## Crystals that contain antimony: net spin moment per atom, density and volume per atom

In the unnamed code, with PBEsol, the net spin moment per atom, density and volume per atom were calculated for 6 crystals that contain antimony, and the table reports the results. Unlike the other columns, the mean atomic mass comes from the formula rather than from the calculations.

```
crystal         structure  mean atomic mass (u)  net moment per atom (μB)  density (g/cm³)  volume per atom (Å³)
FeNiSb       half-Heusler                  78.8                     1.133            8.202                15.946
Mn3Ni2PtSb3          P3m1                  93.6                     1.333            8.944                17.382
BaMn2Sb2           I4/mmm                  98.1                     0.000            6.448                25.276
Mn2NiAuSb2            R3m                 101.5                     1.481            8.961                18.811
ZnFe2HgSb4          P-3m1                 108.1                     0.278            8.891                20.187
GdNiSb       half-Heusler                 112.6                     2.333            8.939                20.912
```

Of all entries, Mn2NiAuSb2 shows the highest density and BaMn2Sb2 the lowest, with 8.961 g/cm³ and 6.448 g/cm³ respectively. Where the net spin moment per atom is larger, the density is usually higher too. An exception is FeNiSb against ZnFe2HgSb4: FeNiSb has the larger net spin moment per atom of the two (1.133 μB against 0.278 μB), yet its density of 8.202 g/cm³ is lower than that of ZnFe2HgSb4 (8.891 g/cm³).